We calculated formation energy, mean nearest-neighbour distance and density for 7 crystals of space group R-3m with SevenNet-0, using SevenNet 0.13.0, and put the results in the table below. Just to be clear, the mean atomic mass comes from the formula, not from the calculations.

| crystal | formation energy (eV/atom) | mean nearest-neighbour distance (Å) | mean atomic mass (u) | density (g/cm³) |
|---|---|---|---|---|
| AgPt | −0.034 | 2.8186 | 151.5 | 15.2 |
| Hf3Nb2N5 | −1.471 | 2.2081 | 79.1 | 11.5 |
| Ni3SnPbS2 | −0.364 | 2.3589 | 80.9 | 7.7 |
| Nb2AlC | −0.554 | 2.3660 | 56.2 | 6.3 |
| LiAuCl2 | −0.833 | 2.6406 | 68.7 | 5.8 |
| ScTiC2 | −0.627 | 2.2163 | 29.2 | 4.2 |
| NaLiP2F12 | −2.684 | 1.7030 | 20.0 | 2.4 |

The range of mean nearest-neighbour distance runs from 1.7030 Å for NaLiP2F12 up to 2.8186 Å for AgPt. There's a general trend here: the higher the formation energy, the larger the mean nearest-neighbour distance, more or less. One exception is Ni3SnPbS2 against LiAuCl2: Ni3SnPbS2 has the higher formation energy (−0.364 eV/atom versus −0.833 eV/atom), but its mean nearest-neighbour distance is smaller, 2.3589 Å versus 2.6406 Å.